# A table of gap between filled and empty levels, substitution energy and change in volume per atom for germanium-doped crystals that contain oxygen

The gap between filled and empty levels, substitution energy and change in volume per atom given below for 10 germanium-doped crystals that contain oxygen come from calculations with r2SCAN+D3(BJ)-ATM in the unnamed code.

```
crystal   crystal structure                      defect  gap between filled and empty levels (eV)  substitution energy (eV)  change in volume (%)
SrBi2O6               P-31m  Ge-doped, cell of 27 atoms                                      0.00                    −0.759                  −3.4
Ca3SnO                Pm-3m  Ge-doped, cell of 40 atoms                                      0.13                     0.394                  −0.9
CdSnO3                 Pnma  Ge-doped, cell of 40 atoms                                      1.63                     0.598                  −1.9
Al4Bi2O9               Pbam  Ge-doped, cell of 30 atoms                                      1.22                     0.607                  −1.1
Ba2In2O5               Ima2  Ge-doped, cell of 36 atoms                                      0.00                     0.993                  −2.6
SrSiO3     cubic perovskite  Ge-doped, cell of 40 atoms                                      3.22                     2.868                   1.5
In2Si2O7              Fd-3m  Ge-doped, cell of 44 atoms                                      2.61                     3.113                   1.2
Nb2O5                  C2/c  Ge-doped, cell of 28 atoms                                      0.85                     6.468                  −1.8
Y2O3                   C2/m  Ge-doped, cell of 45 atoms                                      0.74                    10.175                   3.1
CaO               rock salt  Ge-doped, cell of 54 atoms                                      0.00                    10.859                   3.5
```

- The largest change in volume per atom in the table belongs to Ge-doped CaO, at 3.5 %, while Ge-doped SrBi2O6 has the smallest, at −3.4 %.
- As a rule, though not in every case, the crystals with a larger change in volume per atom are also those with a higher substitution energy.
- Ge-doped Ca3SnO and Ge-doped Ba2In2O5 run against this tendency. Although the change in volume per atom of Ge-doped Ca3SnO is larger, −0.9 % as against −2.6 %, its substitution energy (0.394 eV) is lower than that of Ge-doped Ba2In2O5 (0.993 eV).

The defect energies refer to neutral defects, with atoms exchanged with the pure elements.